Computed band gap on the k-point mesh, formation energy and maximum atomic spin moment for crystals that contain oxygen

For 8 crystals that contain oxygen, the table gives the band gap on the k-point mesh, formation energy and maximum atomic spin moment. The calculations used PBE+U as implemented in VASP. A gap below 0.1 eV counts as zero. The mean atomic mass needs no calculation. It follows from the formula.

```
crystal      structure  mean atomic mass (u)  gap on the k-point mesh (eV)  formation energy (eV/atom)  max. spin moment of an atom (μB)
Na3LiMnO3           Cc                    22                          0.72                       -1.65                               4.5
Mg3MnCr8O16         Cm                    29                          2.94                       -2.56                               4.6
MgNi6O8            P-1                    34                          0.00                       -1.10                               1.7
MnZnNiO4        P4_322                    35                          1.29                       -1.61                               3.1
Ni6BiPO12        F-43m                    39                          0.00                       -1.48                               1.7
Mn2WSO7           P2_1                    40                          3.95                       -2.01                               4.6
Cs3RbCr2O5          Cm                    61                          0.76                       -1.74                               2.9
V3Tl2BiO8         C2/m                    64                          0.57                       -1.90                               1.9
```

Crystals with a larger band gap on the k-point mesh mostly have a larger maximum atomic spin moment as well. MnZnNiO4 and Na3LiMnO3 go against this tendency. The band gap on the k-point mesh of MnZnNiO4 is larger (1.29 eV against 0.72 eV), yet its maximum atomic spin moment is smaller (3.1 μB against 4.5 μB). Averaged over the 4 crystals that contain manganese, the band gap on the k-point mesh is 2.23 eV. The other crystals average 0.33 eV.